# Table of bulk modulus, Poisson's ratio, shear modulus and Debye temperature for crystals of four elements

Below are the bulk modulus, Poisson's ratio, shear modulus and Debye temperature of 21 crystals of four elements. The calculations used PET-OMat-S as implemented in UPET. The calculations do not tell us if every crystal here can be made. Some of them have not been made and exist only on paper.

```
crystal              bulk modulus (GPa)  Poisson's ratio  shear modulus (GPa)  elastic Debye temperature (K)
CoNi2PtB4 (Pm)                    268.0            0.346                 91.8                          495.8
Hf2Nb2RuN5 (R3m)                  258.1            0.311                111.4                          481.7
ZrHf2TiN4 (C2/m)                  242.4            0.261                138.0                          544.5
TiNb3Al2Ru6 (P-3m1)               216.6            0.297                101.6                          450.6
ScGaB2N4 (P-42m)                  216.2            0.396                 48.6                          537.3
ZrHfW2Si4 (Pm)                    177.2            0.284                 89.5                          398.6
YScGaN3 (P3m1)                    174.1            0.360                 53.7                          450.8
VNi2PtSi4 (Pm)                    158.2            0.366                 46.4                          356.9
MnCrCd2Pt2 (Cm)                   107.7            0.431                 15.6                          157.5
SrCaZn4P4 (C2/m)                   63.2            0.231                 41.5                          379.8
LiLaPbP2 (Pmmm)                    56.9            0.355                 18.2                          204.3
MgCd3SeS3 (P3m1)                   51.0            0.351                 16.9                          225.0
InTlCu2Se4 (P222_1)                49.9            0.329                 19.2                          200.3
CdHgSeS (Ima2)                     46.5            0.350                 15.5                          173.6
Mg2Zn2TeSe3 (Fmm2)                 46.4            0.313                 19.8                          241.4
ZnIn2SeS3 (Cm)                     38.5            0.276                 20.2                          242.5
GaAgHg2Te4 (I-42m)                 35.4            0.317                 14.7                          153.4
Cs2Rb2Au7Sn2 (R3m)                 32.3            0.354                 10.5                          119.5
RbSr3AsSe2 (P4/mmm)                27.9            0.268                 15.3                          202.1
Na6SbPTe8 (Amm2)                   16.9            0.354                  5.5                          119.3
Rb4MoSe3S (R3m)                    11.7            0.266                  6.5                          135.2
```

The shear modulus does not follow the Poisson's ratio in any clear way here. Averaged over the 3 crystals that contain platinum, the Poisson's ratio is 0.381. For the rest it is 0.315. Similar Poisson's ratios do not guarantee similar shear moduli: CoNi2PtB4 has 0.346 and 91.8 GPa, MgCd3SeS3 has 0.351 and 16.9 GPa.